### Table of ionisation energy and electron affinity for films with (001) faces

This table contains 15 films with (001) faces. For each, the ionisation energy and electron affinity were calculated with PBE+D3(BJ) in CP2K. Structural relaxation was done in advance, with PBEsol.

```
crystal        crystal structure                     film  ionisation energy (eV)  electron affinity (eV)
LiAgF4(001)               P2_1/c                    4.0 Å                   8.449                    6.77
SrH2(001)                      –   14 Å, H at the surface                   4.203                    1.18
GeSnO4(001)              P-42_1m                   12.2 Å                   5.770                    5.75
Sn(001)                  diamond         13.1 Å, H-capped                   4.522                    4.05
Ge3Sn(001)                  C2/m          7.2 Å, H-capped                   4.879                    3.81
LuGaO3(001)                 C2/m                   17.9 Å                   6.401                    4.70
Cd2P3I(001)                 C2/c                   11.1 Å                   4.947                    4.85
Ge2SnO6(001)                C2/c                   10.6 Å                   7.254                    6.13
Al2O3(001)                  C2/m                   21.9 Å                   6.771                    3.87
Sr4H7Cl(001)                   –  14 Å, Cl at the surface                   5.724                    2.47
KSbO2(001)                  C2/c                   11.5 Å                   4.401                    2.55
SiGeO4(001)               P2_1/c                    9.4 Å                   7.204                    4.68
Sr4H7F(001)                    –   14 Å, F at the surface                   4.127                    0.99
Sr4H7Br(001)                   –  14 Å, Br at the surface                   5.905                    2.64
Mg3Zn2O5(001)               Immm                   15.0 Å                   4.257                    2.91
```

In most cases, a higher ionisation energy goes with a larger electron affinity. The tendency does not hold for Al2O3(001) compared with Cd2P3I(001). Although the ionisation energy of Al2O3(001) is higher, at 6.771 eV against 4.947 eV, its electron affinity of 3.87 eV is smaller than the 4.85 eV of Cd2P3I(001).